## Calculated Young's modulus, bulk modulus and volume per atom of crystals of four elements

For 11 crystals of four elements, the Young's modulus, bulk modulus and volume per atom were calculated with PET-OMAD-S, using UPET, and the results are collected in the table. Mean atomic masses were worked out from the formulas and do not depend on the method of calculation. It should be kept in mind that some of these crystals exist only on paper, and calculations like these do not show whether they can be made.

| crystal | Young's modulus (GPa) | mean atomic mass (u) | bulk modulus (GPa) | volume per atom (Å³) |
|---|---|---|---|---|
| AgAu2PdSn16 (P2) | 30.0 | 125.4 | 59.28 | 24.5 |
| Hf4TiTa5Si6 (P3) | 200.4 | 114.7 | 166.23 | 16.5 |
| Mg2Hg2Te3Se (Fmm2) | 29.4 | 113.9 | 38.98 | 32.2 |
| VWSi2Ge2 (P4/mmm) | 328.8 | 72.7 | 180.31 | 13.7 |
| Be3Cd3Se5S (P3m1) | 63.0 | 65.9 | 60.89 | 21.7 |
| TiWCN (R3m) | 422.1 | 64.4 | 291.62 | 9.9 |
| TaNb4CN4 (P-6m2) | 445.4 | 62.1 | 293.12 | 10.8 |
| K3NaMg4Sb4 (I4mm) | 35.1 | 60.4 | 23.70 | 30.2 |
| Zr3Si5Ge4C4 (Pm) | 129.4 | 47.0 | 121.21 | 14.8 |
| Y6ScAlN8 (P2/m) | 273.0 | 44.8 | 172.06 | 13.2 |
| ScAlGaN3 (I4mm) | 362.6 | 30.6 | 213.16 | 9.7 |

Crystals with a higher Young's modulus tend to have a higher bulk modulus as well. K3NaMg4Sb4 and AgAu2PdSn16 go against this tendency: K3NaMg4Sb4 has the higher Young's modulus (35.1 GPa against 30.0 GPa), yet its bulk modulus is lower, 23.70 GPa against 59.28 GPa. Averaged over the 4 crystals that contain nitrogen, the Young's modulus is 375.8 GPa, and over the remaining ones it is 116.6 GPa. In the Young's modulus column, the top value is found for TaNb4CN4 and the bottom value for Mg2Hg2Te3Se, 445.4 GPa and 29.4 GPa respectively.